Here we collect 12 films that contain phosphorus together with their surface energy and mean nearest-neighbour distance. Every value was calculated with MACE-MPA-0, using MACE.

```
crystal,crystal structure,film,surface energy (J/m²),mean nearest-neighbour distance (Å)
VCoP2(11-20),P6_3/mmc,4.9 Å,1.8,2.245
In2AsP(11-20),P3m1,8.4 Å,0.4,2.574
WP(11-20),WC type,8.0 Å,2.2,2.425
CsMn2P2(101),I4/mmm,7.4 Å,0.8,2.517
CoWP(010),Pnma,7.4 Å,2.3,2.285
Al2GaAs2P(100),I-4m2,6.0 Å,0.7,2.397
CdSnP2(11-20),R3m,6.3 Å,0.5,2.540
Ga5As2P3(11-20),R3m,3.9 Å,0.6,2.354
NiSi2P3(100),Imm2,5.2 Å,0.8,2.225
MgZn2P2(11-20),P-3m1,9.8 Å,0.7,2.475
KNi2Sb2P2(100),Immm,9.4 Å,0.6,2.473
Ni6Ge2P(10-10),P-62m,15.9 Å,1.6,2.295
```

As a rule of thumb, a larger mean nearest-neighbour distance goes with a lower surface energy in this table, with some exceptions. CsMn2P2(101) and Ga5As2P3(11-20) go against this. Although CsMn2P2(101) has the larger mean nearest-neighbour distance of the two (2.517 Å and 2.354 Å), its surface energy of 0.8 J/m² is higher than the 0.6 J/m² of Ga5As2P3(11-20).

The same kind of exception appears with WP(11-20) and NiSi2P3(100). Here WP(11-20) is the one with the larger mean nearest-neighbour distance, 2.425 Å as opposed to 2.225 Å, yet the surface energy of WP(11-20), 2.2 J/m², is higher than the 0.8 J/m² found for NiSi2P3(100). The mean surface energy is 0.6 J/m² for the 3 crystals that contain arsenic and 1.3 J/m² for all the others.